# Computed maximum atomic spin moment and volume per atom for crystals of two elements

I calculated the maximum atomic spin moment and volume per atom of 6 crystals of two elements with PW91, running GPAW 26.7.0, and set out the values in the table below.

| crystal | structure | max. spin moment of an atom (μB) | volume per atom (Å³) |
|---|---|---|---|
| MnPd | CsCl type | 3.793 | 14.993 |
| FeNi3 | Cu3Au type | 2.868 | 11.118 |
| FeCo3 | Cu3Au type | 2.612 | 11.191 |
| CoCu | WC type | 1.687 | 11.549 |
| VGe3 | Pm-3n | 1.532 | 16.651 |
| Co7Si4 | P-6m2 | 0.907 | 11.447 |

Of the crystals in the table, VGe3 has the largest volume per atom, 16.651 Å³, and FeNi3 the smallest, 11.118 Å³. Between maximum atomic spin moment and volume per atom the table shows no evident connection. Among the crystals that contain cobalt, of which there are 3, the volume per atom averages 11.396 Å³, while among the rest it averages 14.254 Å³.